Calculated band gap and formation energy are given here for 12 crystals of space group P2. The method is PBE, and the program is GPAW 26.7.0.

| crystal | band gap (eV) | formation energy (eV/atom) |
|---|---|---|
| MgCdMo2O8 | 2.37 | −1.982 |
| FeCoW2O8 | 0.00 | −1.718 |
| WSn3O8 | 0.61 | −1.674 |
| SiGeCO6 | 4.26 | −1.600 |
| YSc2AlN4 | 0.69 | −1.521 |
| NbVMoSi6 | 0.00 | −0.484 |
| ZrTaVSi6 | 0.00 | −0.469 |
| ZrHfTiWSi8 | 0.00 | −0.452 |
| LaScSi2Ge2 | 0.00 | −0.437 |
| TaVTe4Se4 | 0.00 | −0.339 |
| TiNbAl4 | 0.00 | −0.148 |
| TaNbAl4 | 0.00 | −0.101 |

A larger band gap mostly goes with a lower formation energy. This is a tendency, not a strict rule. Compare YSc2AlN4 with FeCoW2O8. The band gap of YSc2AlN4 is larger: 0.69 eV against 0.00 eV. The formation energy of YSc2AlN4 is higher: −1.521 eV/atom against −1.718 eV/atom.

Of the crystals in the table, TaNbAl4 has the highest formation energy, at −0.101 eV/atom. The lowest formation energy belongs to MgCdMo2O8, at −1.982 eV/atom. Crystals that contain oxygen number 4. Their formation energy averages −1.744 eV/atom. The rest average −0.494 eV/atom.